### Point defects in crystals that contain boron: change in volume per atom and density of states near the Fermi level from calculation

The table lists the calculated change in volume per atom and density of states near the Fermi level of 10 point defects in crystals that contain boron, obtained at the r2SCAN level with the unnamed plane-wave code.

<table>
<tr><th>crystal</th><th>crystal structure</th><th>defect</th><th>change in volume (%)</th><th>DOS within 0.4 eV of the Fermi level (states/eV per atom)</th></tr>
<tr><td>NaPt3B</td><td>P6/mmm</td><td>16.7% Se</td><td>4.8</td><td>0.28</td></tr>
<tr><td>NbB2</td><td>P6/mmm</td><td>6.25% Al</td><td>4.7</td><td>0.31</td></tr>
<tr><td>YB6</td><td>Pm-3m</td><td>P-doped, cell of 56 atoms</td><td>2.7</td><td>0.13</td></tr>
<tr><td>WB3</td><td>R-3m</td><td>P-doped, cell of 32 atoms</td><td>2.6</td><td>0.15</td></tr>
<tr><td>ThWB4</td><td>Cmmm</td><td>Ba-doped, cell of 24 atoms</td><td>2.1</td><td>0.23</td></tr>
<tr><td>NbB</td><td>Cmcm</td><td>P-doped, cell of 28 atoms</td><td>1.9</td><td>0.27</td></tr>
<tr><td>ThB6</td><td>Pm-3m</td><td>Zr-doped, cell of 28 atoms</td><td>0.1</td><td>0.24</td></tr>
<tr><td>AlMoB</td><td>Cmcm</td><td>5.56% W</td><td>0.0</td><td>0.20</td></tr>
<tr><td>Ni2B</td><td>I4/mcm</td><td>C-doped, cell of 24 atoms</td><td>0.0</td><td>0.62</td></tr>
<tr><td>MoB2</td><td>P6_3/mmc</td><td>3.12% C</td><td>-0.3</td><td>0.29</td></tr>
</table>

No crystal in the table exceeded the density of states near the Fermi level of C-doped Ni2B, which came to 0.62 states/eV per atom, and none fell below the 0.13 states/eV per atom of P-doped YB6. The densities of states near the Fermi level did not follow the changes in volume per atom in any evident way.